Listed below are 11 films with (010) faces with their band gap, surface energy, mean nearest-neighbour distance and ionisation energy, all calculated with PBE in VASP.

```json
[
  {"crystal": "CaF2(010)", "crystal structure": "Pmc2_1", "film": "16.7 Å", "band gap (eV)": 5.7, "surface energy (J/m²)": 0.64, "mean nearest-neighbour distance (Å)": 2.270, "ionisation energy (eV)": 7.922},
  {"crystal": "YTaO4(010)", "crystal structure": "P2/c", "film": "5.5 Å", "band gap (eV)": 4.7, "surface energy (J/m²)": 0.52, "mean nearest-neighbour distance (Å)": 1.954, "ionisation energy (eV)": 7.634},
  {"crystal": "ZrHfO4(010)", "crystal structure": "P2_1/c", "film": "9.8 Å", "band gap (eV)": 4.0, "surface energy (J/m²)": 1.11, "mean nearest-neighbour distance (Å)": 2.011, "ionisation energy (eV)": 7.620},
  {"crystal": "MgSiN2(010)", "crystal structure": "Pna2_1", "film": "16.2 Å", "band gap (eV)": 3.0, "surface energy (J/m²)": 1.93, "mean nearest-neighbour distance (Å)": 1.814, "ionisation energy (eV)": 5.481},
  {"crystal": "TaNbO5(010)", "crystal structure": "P2_1/m", "film": "3.9 Å", "band gap (eV)": 2.8, "surface energy (J/m²)": 0.52, "mean nearest-neighbour distance (Å)": 1.858, "ionisation energy (eV)": 6.774},
  {"crystal": "Na2MnCl4(010)", "crystal structure": "Pbam", "film": "6.0 Å", "band gap (eV)": 2.0, "surface energy (J/m²)": 0.22, "mean nearest-neighbour distance (Å)": 2.559, "ionisation energy (eV)": 5.411},
  {"crystal": "Mg2CdHgTe4(010)", "crystal structure": "Cm", "film": "9.3 Å", "band gap (eV)": 1.6, "surface energy (J/m²)": 0.22, "mean nearest-neighbour distance (Å)": 2.789, "ionisation energy (eV)": 5.498},
  {"crystal": "Cd3HgSe2S2(010)", "crystal structure": "Cm", "film": "8.6 Å", "band gap (eV)": 1.3, "surface energy (J/m²)": 0.22, "mean nearest-neighbour distance (Å)": 2.555, "ionisation energy (eV)": 5.792},
  {"crystal": "AlGa3As2P2(010)", "crystal structure": "Cm", "film": "8.0 Å", "band gap (eV)": 1.2, "surface energy (J/m²)": 0.66, "mean nearest-neighbour distance (Å)": 2.387, "ionisation energy (eV)": 5.254},
  {"crystal": "GeSnO4(010)", "crystal structure": "P2_12_12", "film": "5.1 Å", "band gap (eV)": 0.8, "surface energy (J/m²)": 1.01, "mean nearest-neighbour distance (Å)": 1.894, "ionisation energy (eV)": 7.401},
  {"crystal": "Sc4InN5(010)", "crystal structure": "Immm", "film": "6.8 Å", "band gap (eV)": 0.7, "surface energy (J/m²)": 1.05, "mean nearest-neighbour distance (Å)": 2.224, "ionisation energy (eV)": 3.820}
]
```

As a rule, though not always, the entries with a higher ionisation energy also show a larger band gap. GeSnO4(010) and MgSiN2(010) run against this tendency: GeSnO4(010) has the higher ionisation energy of the two (7.401 eV against 5.481 eV), yet its band gap is smaller (0.8 eV against 3.0 eV). Values of ionisation energy range from 3.820 eV for Sc4InN5(010) up to 7.922 eV for CaF2(010).